### Computed minimum direct gaps for crystals of space group C2/m

The table gives the minimum direct gaps calculated for 10 crystals of space group C2/m. The calculations were performed with VASP 6.6.1 at the LDA level. The structures used here were obtained from a preceding relaxation with PBE+D3(BJ). The mean atomic mass in the table is not a result of the calculations but follows directly from the chemical formula.

| crystal | mean atomic mass (u) | minimum direct gap (eV) |
|---|---|---|
| LiGaCl4 | 36.4 | 2.971 |
| MgZnCl4 | 38.6 | 4.235 |
| AlAgCl4 | 46.1 | 2.887 |
| MgCdCl4 | 46.4 | 3.783 |
| Ti2Cd2P3Cl3 | 52.0 | 0.518 |
| WMoS4 | 68.0 | 1.529 |
| CaCdBr4 | 78.7 | 2.779 |
| GaTe | 98.7 | 0.633 |
| WTeSe | 130.1 | 1.018 |
| NbBiI8 | 131.7 | 0.356 |

Crystals with a higher mean atomic mass tend to have a smaller minimum direct gap. This tendency does not hold for CaCdBr4 and Ti2Cd2P3Cl3. Although CaCdBr4 has the higher mean atomic mass of the two (78.7 u against 52.0 u), its minimum direct gap, 2.779 eV, is larger than that of Ti2Cd2P3Cl3, 0.518 eV. The minimum direct gap ranges from 0.356 eV for NbBiI8 to 4.235 eV for MgZnCl4.